**Calculated Young's modulus, transverse speed of sound, longitudinal speed of sound and mean nearest-neighbour distance of crystals of space group Pm**

The table below gives the Young's modulus, transverse speed of sound, longitudinal speed of sound and mean nearest-neighbour distance of 10 crystals of space group Pm, as calculated with PET-OMat-S in UPET.

| crystal | Young's modulus (GPa) | transverse speed of sound (km/s) | longitudinal speed of sound (km/s) | mean nearest-neighbour distance (Å) |
|---|---|---|---|---|
| Co2PdPtGe4 | 143.8 | 2.35 | 4.7 | 2.42 |
| In3Ni3Sn2 | 52.9 | 1.54 | 3.5 | 2.64 |
| Hf3PtSi4 | 132.5 | 2.19 | 4.4 | 2.56 |
| HfMoN | 295.4 | 3.14 | 5.7 | 2.13 |
| HfTaN | 286.4 | 2.78 | 5.1 | 2.19 |
| Pt2Ir2SiGe3 | 189.7 | 2.34 | 4.5 | 2.48 |
| Ta2WCN2 | 412.9 | 3.38 | 6.1 | 2.09 |
| Mg2BeCd2HgS6 | 53.5 | 2.21 | 4.5 | 2.37 |
| Hf3VB4 | 375.4 | 3.82 | 6.1 | 2.12 |
| Co3IrSi4 | 242.0 | 3.42 | 6.3 | 2.30 |

In general, a larger mean nearest-neighbour distance is accompanied by a lower Young's modulus, though the relation is not strict. An exception is found in Pt2Ir2SiGe3 and Mg2BeCd2HgS6. The mean nearest-neighbour distance of Pt2Ir2SiGe3 is larger (2.48 Å against 2.37 Å), but its Young's modulus, at 189.7 GPa, is higher than that of Mg2BeCd2HgS6, at 53.5 GPa.

It should be borne in mind that such calculations do not establish whether all these crystals can be made. Some of them are purely hypothetical.